### Computed maximum atomic spin moment and gap between filled and empty levels of selected point defects in crystals that contain tantalum

Listed here are 9 point defects in crystals that contain tantalum with their maximum atomic spin moment and gap between filled and empty levels. The values were calculated with WC, using SIESTA. The geometries were taken from an earlier relaxation with r2SCAN.

| crystal | crystal structure | defect | max. spin moment of an atom (μB) | gap between filled and empty levels (eV) |
|---|---|---|---|---|
| K2TaNbO6 | Amm2 | O vacancy (site 3 of 5), cell of 29 atoms | 0.0 | 0.00 |
| YTaO4 | C2/c | Sr-doped, cell of 24 atoms | 0.1 | 0.00 |
| Sc2TaNbO8 | P2 | Cd-doped, cell of 24 atoms | 0.1 | 0.00 |
| YScTa2O8 | P2 | 12.5% F | 0.3 | 0.00 |
| Cs3TaO8 | I-42m | F-doped, cell of 24 atoms | 0.5 | 0.36 |
| TaNbV2O10 | Pm | 5% N | 0.6 | 0.04 |
| ScTaO4 | Pc | 12.5% N | 0.6 | 0.13 |
| Ba3SrTa2O9 | P6_3/m | N-doped, cell of 30 atoms | 0.7 | 0.48 |
| Ta2O5 | Cmmm | Fe-doped, cell of 28 atoms | 2.0 | 0.11 |

- Crystals with a larger maximum atomic spin moment tend to have a larger gap between filled and empty levels as well, although the relation is not strict.
- The tendency does not hold for Fe-doped Ta2O5 and F-doped Cs3TaO8. With a maximum atomic spin moment of 2.0 μB, Fe-doped Ta2O5 exceeds F-doped Cs3TaO8 (0.5 μB), while its gap between filled and empty levels of 0.11 eV is smaller than the 0.36 eV of F-doped Cs3TaO8.
- No crystal in the table exceeds the maximum atomic spin moment of Fe-doped Ta2O5, which is 2.0 μB, and none falls below that of the O vacancy in K2TaNbO6, which is 0.0 μB.